### Crystals of space group P1, volume per atom, band gap and lattice parameter b

The following 9 crystals of space group P1 are listed with their volume per atom, band gap and lattice parameter b, as calculated in SIESTA 5.4.2 with vdW-DF-C09.

<table>
<tr><th>crystal</th><th>volume per atom (Å³)</th><th>band gap (eV)</th><th>b (Å)</th></tr>
<tr><td>Sr3CaZn2W2O12</td><td>12.252</td><td>3.057</td><td>5.5858</td></tr>
<tr><td>ZnCu2GeTe2Se2</td><td>24.912</td><td>0.000</td><td>5.8484</td></tr>
<tr><td>SrCa3Zn2W2O12</td><td>11.842</td><td>3.112</td><td>5.5919</td></tr>
<tr><td>Si4Ge4SnPb3</td><td>26.874</td><td>0.000</td><td>7.4829</td></tr>
<tr><td>Li2ZnGeTe2Se2</td><td>26.647</td><td>1.244</td><td>6.1339</td></tr>
<tr><td>ZnAg2GeTe2Se2</td><td>26.592</td><td>0.405</td><td>6.0064</td></tr>
<tr><td>ZrHf2SnO8</td><td>11.763</td><td>3.142</td><td>5.1460</td></tr>
<tr><td>GeSnS2</td><td>22.061</td><td>0.672</td><td>5.7201</td></tr>
<tr><td>Si4Ge4Sn3Pb</td><td>26.356</td><td>0.000</td><td>7.3145</td></tr>
</table>

The table shows a tendency toward a larger volume per atom in crystals with a larger lattice parameter b. The tendency does not hold for SrCa3Zn2W2O12 and Sr3CaZn2W2O12. Although the lattice parameter b of SrCa3Zn2W2O12 (5.5919 Å) is larger than that of Sr3CaZn2W2O12 (5.5858 Å), its volume per atom (11.842 Å³) is smaller than that of Sr3CaZn2W2O12 (12.252 Å³). The 6 crystals that contain germanium have a mean volume per atom of 25.574 Å³, the others one of 11.952 Å³. Of the crystals listed, Si4Ge4SnPb3 has the largest volume per atom and ZrHf2SnO8 the smallest. Calculations of this kind do not determine which crystals can be made. Some of those listed exist only on paper.